Calculated values of band gaps are given for 8 crystals of space group Pm. The calculations used HSE06@PBE in GPAW. Each structure had first been relaxed with PBEsol. The mean atomic mass is not a calculated result but follows from the formula.

```
crystal      mean atomic mass (u)  band gap (eV)
Zr2SiGeO8                      34           4.29
K2S2ClO4F                      26           2.77
La2BrCl5                       67           6.32
BeSiCO                         16           1.15
Al3Ga2InAs6                    65           1.49
MgSnSe2                        75           1.47
CsRbGe2Cl6                     58           4.62
Al5GaSbAs5                     58           1.47
```

Values of band gap range from 1.15 eV for BeSiCO to 6.32 eV for La2BrCl5. Sorting by mean atomic mass does not bring the band gap into any clear order. Averaged over the 3 crystals that contain chlorine, the band gap is 4.57 eV. The remaining crystals average 1.97 eV.